Effective electron mass and band gap across crystals that contain lanthanum

Table of effective electron mass and band gap for 10 crystals that contain lanthanum. The calculations were done in FLEUR MaX-R8.1 with LDA. The crystal structures were relaxed beforehand with PBE.

<table>
<tr><th>crystal</th><th>electron mass (mₑ)</th><th>band gap (eV)</th></tr>
<tr><td>Li3LaSbP (P3m1)</td><td>0.36</td><td>0.3</td></tr>
<tr><td>LaZnPO (P4/nmm)</td><td>0.24</td><td>0.5</td></tr>
<tr><td>Li3LaAsP (P3m1)</td><td>0.29</td><td>0.5</td></tr>
<tr><td>LaBeSbO (P4/nmm)</td><td>0.40</td><td>0.6</td></tr>
<tr><td>KLaTeS (R3m)</td><td>0.69</td><td>1.6</td></tr>
<tr><td>LaTaPb2O6 (C2/m)</td><td>0.36</td><td>1.9</td></tr>
<tr><td>LaYMgO4 (I4mm)</td><td>0.55</td><td>2.7</td></tr>
<tr><td>LaLuMgO4 (I4mm)</td><td>0.56</td><td>2.8</td></tr>
<tr><td>LaYGa2O6 (P4/mmm)</td><td>0.56</td><td>2.9</td></tr>
<tr><td>La2AlGaO6 (R-3)</td><td>1.95</td><td>4.3</td></tr>
</table>

- La2AlGaO6 comes out with the largest band gap, 4.3 eV. The smallest band gap belongs to Li3LaSbP, at 0.3 eV.
- In most cases the crystal with the larger effective electron mass also has the larger band gap.
- Not every pair follows it. For KLaTeS the effective electron mass is 0.69 mₑ and for LaYMgO4 it is 0.55 mₑ, but the band gap of KLaTeS (1.6 eV) is smaller than that of LaYMgO4 (2.7 eV).
- Splitting the table: the 3 crystals that contain phosphorus average 0.4 eV in band gap, the rest 2.4 eV.

These results don't settle whether each crystal can be made. Some of them exist only on paper.